# Change in volume per atom, density of states near the Fermi level and distance to the site's neighbours of point defects in crystals that contain molybdenum

The table lists the change in volume per atom, density of states near the Fermi level and distance to the site's neighbours of 19 point defects in crystals that contain molybdenum, calculated with PBEsol in VASP 6.6.1.

| crystal | crystal structure | defect | change in volume (%) | DOS within 0.4 eV of the Fermi level (states/eV per atom) | mean distance to neighbours (Å) |
|---|---|---|---|---|---|
| ReMoO6 | P4mm | V-doped, cell of 32 atoms | -0.7 | 0.158 | 1.887 |
| Al5CuWMo | P4/mmm | Sn-doped, cell of 32 atoms | 1.7 | 0.213 | 2.856 |
| WMoSi2Ge2 | P4mm | V-doped, cell of 24 atoms | -0.6 | 0.231 | 2.626 |
| AlMoB | Cmcm | Pb-doped, cell of 30 atoms | 2.7 | 0.253 | 2.549 |
| TaWMo2N4 | P3m1 | 25% B | 3.0 | 0.281 | 2.220 |
| TaMoN2 | P3m1 | P-doped, cell of 32 atoms | 3.0 | 0.323 | 2.321 |
| Hf3Ti2MoN6 | Pm | 8.33% Cl | 4.6 | 0.341 | 2.475 |
| MoSi2C3 | P3m1 | 25% In | 7.7 | 0.352 | 2.160 |
| NbMoN2 | Pmm2 | 12.5% Sb | 2.6 | 0.359 | 2.354 |
| WMoN2 | P-6m2 | 11.1% Sn | 7.3 | 0.409 | 2.789 |
| WMo3N4 | P-3m1 | P-doped, cell of 32 atoms | 2.9 | 0.414 | 2.297 |
| MoN | P6_3/mmc | O-doped, cell of 32 atoms | 0.3 | 0.457 | 2.214 |
| W7Mo | C2/m | Zr-doped, cell of 24 atoms | 1.1 | 0.469 | 2.776 |
| GaMo2C | P6_3/mmc | 25% N | 0.0 | 0.611 | 2.083 |
| TiMoC | I-4m2 | 10% N | -0.5 | 0.631 | 2.059 |
| PtMo3 | Pm-3n | 12.5% Au | 0.3 | 0.932 | 2.789 |
| TiTa3Mo4 | Cmm2 | 12.5% Hf | 1.9 | 0.952 | 2.997 |
| Ti2Mo5 | Fmmm | 20% Ta | 2.4 | 0.954 | 2.782 |
| TaCo4Mo | F-43m | Nb-doped, cell of 24 atoms | 0.0 | 1.630 | 2.761 |

- Sorting by density of states near the Fermi level does not bring the change in volume per atom into any recognisable order for this set.
- With almost equal density of states near the Fermi level, 0.409 states/eV per atom for WMoN2 with 11.1% Sn and 0.414 states/eV per atom for P-doped WMo3N4, the two crystals still differ clearly in change in volume per atom, 7.3 % against 2.9 %.
- Looking at the change in volume per atom column, the largest value belongs to MoSi2C3 with 25% In (7.7 %) and the smallest to V-doped ReMoO6 (-0.7 %).